To get a feel for how such data can be read, we start from a table of 7 crystals of space group P4_2/nmc. Their band gaps were calculated with PBEsol in SIESTA. The values of mean atomic mass are not outcomes of the calculations but follow from the formula of each crystal.

| crystal | mean atomic mass (u) | band gap (eV) |
|---|---|---|
| TiSe2 | 69 | 0.000 |
| TiO2 | 27 | 2.362 |
| Zn3P2 | 52 | 0.372 |
| ZrSe2 | 83 | 0.420 |
| ZrO2 | 41 | 3.901 |
| ZrS2 | 52 | 0.648 |
| HfO2 | 70 | 4.550 |

Reading down the column, we find that the band gap is largest for HfO2, at 4.550 eV, and smallest for TiSe2, at 0.000 eV. Sorting the table by mean atomic mass leaves the values of band gap in no recognisable order, so the two appear unrelated in this set. If we follow one element down its group while keeping everything else fixed, as in TiO2 2.362 eV, ZrO2 3.901 eV, HfO2 4.550 eV, the band gap goes up at each step.